Calculated density and effective hole mass of crystals of space group P1

The following table contains calculated density and effective hole mass for 12 crystals of space group P1. All calculations used r2SCAN and were run in VASP.

\begin{tabular}{lrr}
\hline
crystal & density (g/cm³) & hole mass (mₑ) \\
\hline
Cd4TeSe2S & 5.4 & 0.3 \\
ZrHf3Se8 & 7.6 & 0.3 \\
Al6GaBP8 & 2.6 & 0.4 \\
Cd2GeSnAsP3 & 4.9 & 0.1 \\
Rb2Au2I3Cl3 & 4.8 & 0.2 \\
Cd12TeSeS10 & 4.9 & 0.4 \\
CdAg2HgAs2S6 & 5.3 & 1.1 \\
AlIn3As2P2 & 4.7 & 0.2 \\
Ge2SnS4O2 & 3.6 & 0.9 \\
CdHg5S6 & 7.4 & 1.5 \\
Zn4Sn4Sb2AsP5 & 5.0 & 0.1 \\
Y2Sc4AlGaN8 & 5.0 & 0.5 \\
\hline
\end{tabular}

No clear relation between the density and the effective hole mass is apparent in this table. A mean density of 4.1 g/cm³ is found for the 3 crystals that contain aluminium, and a mean of 5.4 g/cm³ for all others. The density ranges from 2.6 g/cm³ for Al6GaBP8 to 7.6 g/cm³ for ZrHf3Se8.